# Band gaps for a set of crystals with the zinc-blende structure

Below are 11 crystals with the zinc-blende structure with their band gaps, as calculated using PySCF 2.15.1 with PBEsol+D3(BJ). Structures used here had been relaxed beforehand with PBEsol. Mean atomic mass in the table comes from the chemical formula, not from the calculations.

```
crystal  mean atomic mass (u)  band gap (eV)
CdSe                     95.7          0.437
InP                      72.9          0.561
GaAs                     72.3          0.342
ZnSe                     72.2          1.133
GaP                      50.3          1.468
ZnS                      48.7          1.990
GaN                      41.9          1.641
ZnO                      40.7          0.480
AlP                      29.0          1.486
SiC                      20.0          1.269
BN                       12.4          4.274
```

By and large, band gap decreases as mean atomic mass increases across these crystals. One exception: ZnS has the higher mean atomic mass (48.7 u against 20.0 u for SiC), yet its band gap (1.990 eV) is larger than that of SiC (1.269 eV). Band gap ranges from 0.342 eV for GaAs up to 4.274 eV for BN. Each step in GaN 1.641 eV, GaP 1.468 eV, GaAs 0.342 eV swaps one element for a heavier member of the same group, and each step lowers the band gap.